Calculated density and volume per atom of crystals with the half-Heusler structure

Calculated values of the density and volume per atom for 10 crystals with the half-Heusler structure are summarized below. The calculations used AM05 as implemented in Quantum ESPRESSO. Only the mean atomic mass is not a computed quantity here, as it is determined by the formula.

| crystal | density (g/cm³) | mean atomic mass (u) | volume per atom (Å³) |
|---|---|---|---|
| SrHF | 3.7 | 35.9 | 16.24 |
| LiZnP | 3.8 | 34.4 | 15.21 |
| BaClF | 4.0 | 63.9 | 26.84 |
| ZnAgP | 6.6 | 68.1 | 17.06 |
| ZrPdSi | 6.8 | 75.2 | 18.27 |
| ZnHgP | 8.2 | 99.0 | 19.99 |
| ZnHgAs | 8.6 | 113.6 | 21.93 |
| HfPdSi | 9.6 | 104.3 | 18.10 |
| ZnAuAs | 9.8 | 112.4 | 18.99 |
| ZrCoBi | 10.4 | 119.7 | 19.20 |

A higher mean atomic mass is mostly accompanied by a higher density in this set, though not in every case. SrHF runs against this trend. Its mean atomic mass is higher than that of LiZnP (35.9 u against 34.4 u), yet its density is lower (3.7 g/cm³ against 3.8 g/cm³). The densities discussed here are obtained by dividing the mean atomic mass, in u, by the volume per atom, in Å³, and multiplying by 1.6605 to express the result in g/cm³.